## Data set of films with (11-20) faces: ionisation energy, electron affinity and band gap

The table below gives ionisation energy, electron affinity and band gap for 8 films with (11-20) faces, calculated with PBE0 using the unnamed code. The atomic positions and cell shapes were taken from a prior relaxation with PBEsol.

| crystal | crystal structure | film | ionisation energy (eV) | electron affinity (eV) | band gap (eV) |
|---|---|---|---|---|---|
| AlGa4Sb5(11-20) | R3m | 8.7 Å | 5.241 | 3.488 | 1.75 |
| Al2TeC(11-20) | R3m | 10.8 Å | 5.309 | 3.392 | 1.92 |
| Pb5Te2Se2S(11-20) | R3m | 8.8 Å | 5.324 | 3.182 | 2.14 |
| AlIn4Sb2P3(11-20) | R3m | 8.6 Å | 5.681 | 3.413 | 2.27 |
| Sc2AlInN4(11-20) | R-3m | 6.3 Å | 5.062 | 2.710 | 2.35 |
| AlBiO3(11-20) | R3c | 10.7 Å | 6.906 | 2.936 | 3.97 |
| ZnS(11-20) | P6_3mc | 3.8 Å | 7.255 | 2.378 | 4.88 |
| LaAlO3(11-20) | R-3c | 5.4 Å | 7.185 | 1.306 | 5.88 |

AlGa4Sb5(11-20) has the largest electron affinity in the table, at 3.488 eV. The smallest electron affinity belongs to LaAlO3(11-20), at 1.306 eV. Across the table, a larger electron affinity tends to go with a smaller band gap. Compare AlIn4Sb2P3(11-20) with Al2TeC(11-20). Although AlIn4Sb2P3(11-20) has the larger electron affinity (3.413 eV, against 3.392 eV), its band gap of 2.27 eV is larger than the 1.92 eV of Al2TeC(11-20).